## Point defects in crystals that contain vanadium and their calculated maximum atomic spin moment and density of states near the Fermi level

Listed here are 9 point defects in crystals that contain vanadium together with their maximum atomic spin moment and density of states near the Fermi level, which were computed with r2SCAN using the unnamed code. The calculations start from structures that had already been relaxed with PBE+D3(BJ).

| crystal | crystal structure | defect | max. spin moment of an atom (μB) | DOS within 0.4 eV of the Fermi level (states/eV per atom) |
|---|---|---|---|---|
| ZrVS4 | P-6m2 | P-doped, +1% biaxial strain in the (0001) plane, cell of 24 atoms | 1.11 | 0.298 |
| VBiP2Br2 | Pm | Br vacancy (2-fold site), cell of 23 atoms | 1.24 | 0.366 |
| V2TeSeS2 | P3m1 | 25% In | 0.93 | 0.435 |
| VGaTe4 | P2/m | Te vacancy (next to 2 Ga and 1 V), cell of 23 atoms | 1.70 | 0.405 |
| VWSeS3 | P3m1 | Te-doped, cell of 24 atoms | 0.86 | 0.147 |
| VWS4 | P-6m2 | Ta-doped, cell of 24 atoms | 0.89 | 0.266 |
| VSe2 | CdI2 type | Cl-doped, +1.5% biaxial strain in the (0001) plane, cell of 24 atoms | 1.42 | 0.444 |
| VMoTe2S2 | P3m1 | V vacancy, cell of 23 atoms | 0.63 | 0.266 |
| ScVSe2S2 | P3m1 | Br-doped, cell of 24 atoms | 1.12 | 0.361 |

Among the entries, Cl-doped VSe2 has the highest density of states near the Fermi level at 0.444 states/eV per atom, while Te-doped VWSeS3 has the lowest, at 0.147 states/eV per atom. The density of states near the Fermi level and the maximum atomic spin moment tend to rise together: where the density of states near the Fermi level is higher, the maximum atomic spin moment is mostly larger too. V2TeSeS2 with 25% In and the Br vacancy in VBiP2Br2 go against this: V2TeSeS2 with 25% In has the higher density of states near the Fermi level of the two (0.435 states/eV per atom against 0.366 states/eV per atom), yet its maximum atomic spin moment is smaller (0.93 μB against 1.24 μB). Taken separately, the 6 crystals that contain sulfur average 0.295 states/eV per atom in density of states near the Fermi level, and the rest average 0.405 states/eV per atom.